## Calculated volume per atom and density of crystals that contain sodium

Using UPET 0.3.1 with PET-OMat-S, we calculated the volume per atom and density of 15 crystals that contain sodium. The table summarizes the values. The mean atomic mass in the table is not a result of the calculations. It follows directly from the formula.

```
crystal	mean atomic mass (u)	volume per atom (Å³)	density (g/cm³)
KNaH4N2 (Pm)	11.77	12.653	1.54
NaN3 (C2/m)	16.25	15.109	1.79
NaNO2 (Imm2)	17.25	13.911	2.06
Na2PC2N (Pmm2)	19.16	20.140	1.58
NaNbH3O (P-1)	22.49	11.849	3.15
Na3V6N11 (P4bm)	26.43	14.348	3.06
NaLi2Sc3N3Cl3 (Cm)	26.68	15.296	2.90
Na4Cl3F (Pm-3m)	27.16	21.048	2.14
NaS (zinc blende)	27.52	32.277	1.42
NaS (CsCl type)	27.52	19.685	2.32
Na6ZnS4 (P6_3mc)	30.14	21.986	2.28
NaY2FeO6 (R-3)	35.26	12.325	4.75
NaLiSe2 (P3m1)	46.97	23.027	3.39
CsNaCl2 (Cmcm)	56.70	32.389	2.91
NaSn5 (P-42_1m)	102.76	30.860	5.53
```

Of the crystals in the table, CsNaCl2 has the largest volume per atom, at 32.389 Å³, and NaNbH3O has the smallest, at 11.849 Å³. The mean atomic mass and the volume per atom mostly move in the same direction. A crystal with a higher mean atomic mass usually also has a larger volume per atom. Compare NaY2FeO6 and Na2PC2N: the mean atomic mass is higher for NaY2FeO6 (35.26 u as opposed to 19.16 u), yet the volume per atom of NaY2FeO6 is smaller, at 12.325 Å³ against 20.140 Å³. Taking the 3 crystals that contain oxygen as one group, their mean volume per atom is 12.695 Å³. The remaining crystals have a mean of 21.568 Å³. Two crystals with nearly equal mean atomic mass are Na4Cl3F (27.16 u) and NaS (zinc blende) (27.52 u). Their volume per atom still differs clearly: 21.048 Å³ for Na4Cl3F, 32.277 Å³ for NaS (zinc blende). The calculations do not establish that every crystal here can be made, and a few exist only on paper.